Computed values of the band gaps are given for 6 crystals with the wurtzite structure. We used RPBE within PySCF 2.15.1. We used structures relaxed previously with PBEsol. The calculations do not produce the mean atomic mass. We obtain it from the formula of each crystal.

```
crystal  mean atomic mass (u)  band gap (eV)
BiSb                      165            0.0
SnC                        65            1.8
ZrC                        52            0.0
GaN                        42            2.0
SiC                        20            2.4
LiF                        13            8.0
```

A larger band gap usually goes with a lower mean atomic mass in this set. SnC and ZrC form an exception. SnC leads in band gap, with 1.8 eV against 0.0 eV. Its mean atomic mass is higher nonetheless, with 65 u against 52 u.